# The longitudinal speed of sound, elastic constant C44 and minimum optical phonon frequency of crystals that contain molybdenum from calculation

For 13 crystals that contain molybdenum, the longitudinal speed of sound, elastic constant C44 and minimum optical phonon frequency given below were calculated with r2SCAN in the unnamed plane-wave code.

| crystal | longitudinal speed of sound (km/s) | C44 (GPa) | min. optical phonon at Γ (cm⁻¹) |
|---|---|---|---|
| WMoGe (R3m) | 4.6 | 40.70 | 93.3 |
| TaNbMo (P3m1) | 4.9 | 77.42 | 138.7 |
| NbVMo (I4mm) | 5.3 | 5.53 | 190.0 |
| TiNiWMo (F-43m) | 5.5 | 98.14 | 146.0 |
| Nb5WMo4 (P4/mmm) | 5.7 | 57.28 | 45.7 |
| TiMo3 (Pm-3n) | 6.0 | 42.52 | 124.1 |
| NbMo2 (I4/mmm) | 6.2 | 83.05 | 192.2 |
| TaNbMoC2 (R3m) | 6.8 | 138.17 | 105.5 |
| TaVMoP3 (P3m1) | 6.9 | 189.22 | 145.6 |
| Mo2BAs (P-6m2) | 6.9 | 180.37 | 201.4 |
| Ta2MoN3 (P-6m2) | 6.9 | 170.22 | 120.1 |
| TiNbMoC2 (R3m) | 7.7 | 105.26 | 146.0 |
| MoSi2 (P6_222) | 8.3 | 156.13 | 199.4 |

Ordered by elastic constant C44, the crystals fall roughly into the same order of longitudinal speed of sound. TaVMoP3 is an exception: its elastic constant C44 is higher than that of MoSi2 (189.22 GPa against 156.13 GPa), yet its longitudinal speed of sound is lower (6.9 km/s against 8.3 km/s). A mean elastic constant C44 of 143.76 GPa is found for the 4 crystals that contain tantalum, compared with 85.44 GPa for all others.